## Calculated density of states near the Fermi level, change in volume per atom and distance to the site's neighbours of point defects in crystals that contain boron

Using r2SCAN in VASP 6.6.1, we obtain the density of states near the Fermi level, change in volume per atom and distance to the site's neighbours of 14 point defects in crystals that contain boron. The table below lists the results.

| crystal | crystal structure | defect | DOS within 0.4 eV of the Fermi level (states/eV per atom) | change in volume (%) | mean distance to neighbours (Å) |
|---|---|---|---|---|---|
| Sc2BC2 | I4/mmm | Ti-doped, cell of 25 atoms | 0.33 | -2.018 | 2.25 |
| RuRe2B2 | P4/mbm | 25% W | 0.51 | 0.868 | 2.65 |
| FeB4 | Pnnm | 3.12% C | 0.30 | -0.141 | 1.90 |
| WB2 | P6_3/mmc | 12.5% O | 0.32 | 5.116 | 1.95 |
| Ni2B | I4/mcm | 25% Ga | 0.67 | 10.185 | 2.29 |
| B4AsN3 | Pmm2 | 12.5% Ge | 0.11 | 11.442 | 2.00 |
| Mo5B6 | Cmmm | 20% V | 0.39 | -2.333 | 2.30 |
| Ru2B3 | P6_3/mmc | 16.7% C | 0.45 | 0.788 | 1.64 |
| TaB2 | P6/mmm | Pb-doped, cell of 24 atoms | 0.35 | 5.864 | 2.58 |
| InB3P4 | P-4m2 | 25% Se | 0.30 | 5.155 | 2.15 |
| YB6 | Pm-3m | Zr-doped, cell of 28 atoms | 0.12 | 0.121 | 3.06 |
| Re7B3 | P6_3mc | 7.14% W | 0.49 | 0.397 | 2.29 |
| WB3 | R-3m | 12.5% V | 0.09 | -0.874 | 2.30 |
| MoB2 | P6/mmm | 5.56% Nb | 0.45 | 0.467 | 2.43 |

The change in volume per atom ranges from -2.333 % for Mo5B6 with 20% V to 11.442 % for B4AsN3 with 12.5% Ge. In this table, the change in volume per atom does not follow the density of states near the Fermi level in any clear way.